### Films with (001) faces: surface energy and mean nearest-neighbour distance

The table below collects the surface energy and mean nearest-neighbour distance of 8 films with (001) faces, all of them calculated with MACE-MPA-0 in MACE 0.3.16.

| crystal | crystal structure | film | surface energy (J/m²) | mean nearest-neighbour distance (Å) |
|---|---|---|---|---|
| Au(001) | fcc | 10.3 Å | 0.879 | 2.934 |
| ZrSi(001) | Cmcm | 13.1 Å | 1.886 | 2.571 |
| TiSi(001) | Pnma | 14.9 Å | 2.360 | 2.456 |
| Fe(001) | fcc | 3.4 Å | 2.150 | 2.442 |
| Al2CoRu(001) | P2_1 | 9.3 Å | 1.910 | 2.439 |
| FeS(001) | Pnma | 11.1 Å | 0.392 | 2.214 |
| Ti3CN2(001) | Immm | 13.5 Å | 2.744 | 2.089 |
| SrRuO3(001) | Pnma | 8.3 Å | 1.149 | 2.059 |

As far as this set of crystals is concerned, the mean nearest-neighbour distance gives no clear indication of the surface energy.